The table below lists the ionisation energy, surface energy, band gap and electron affinity of 11 films with (001) faces that contain oxygen, calculated with r2SCAN in GPAW.

| crystal | crystal structure | film | ionisation energy (eV) | surface energy (J/m²) | band gap (eV) | electron affinity (eV) |
|---|---|---|---|---|---|---|
| MgHf2O5(001) | Cmcm | 5.2 Å | 5.70 | 1.98 | 3.9 | 1.8 |
| SrWO4(001) | I4_1/a | 5.9 Å | 7.38 | 0.52 | 4.9 | 2.4 |
| YAsO4(001) | I4_1/a | 11.1 Å | 7.69 | 0.92 | 4.6 | 3.1 |
| BiPO4(001) | Cmcm | 14.4 Å | 7.48 | 0.38 | 4.4 | 3.1 |
| YCrO3(001) | Pnma | 10.4 Å | 4.49 | 1.79 | 1.4 | 3.1 |
| CsReO4(001) | I4_1/amd | 14.7 Å | 7.69 | 0.15 | 4.5 | 3.2 |
| NbInO4(001) | P2/c | 7.7 Å | 6.87 | 1.41 | 3.1 | 3.8 |
| HfO2(001) | Pnma | 13.0 Å | 8.04 | 1.32 | 4.2 | 3.8 |
| TiO2(001) | Pnma | 13.5 Å | 6.89 | 0.86 | 3.0 | 3.9 |
| TaVO5(001) | P2_1/m | 12.4 Å | 6.13 | 0.75 | 0.8 | 5.4 |
| In2O3(001) | C2/m | 19.8 Å | 6.73 | 0.99 | 1.4 | 5.4 |

- The largest band gap in the table belongs to SrWO4(001) (4.9 eV), the smallest to TaVO5(001) (0.8 eV).
- Where the ionisation energy is higher, the band gap is usually larger too.
- SrWO4(001) and HfO2(001) break the rule: HfO2(001) has a higher ionisation energy (8.04 eV against 7.38 eV) and still a smaller band gap (4.2 eV against 4.9 eV).
- Take one more pair, TiO2(001) and MgHf2O5(001). The ionisation energy is 6.89 eV for TiO2(001) and 5.70 eV for MgHf2O5(001), so TiO2(001) has the higher ionisation energy. Still, the band gap of TiO2(001) (3.0 eV) is smaller than that of MgHf2O5(001) (3.9 eV).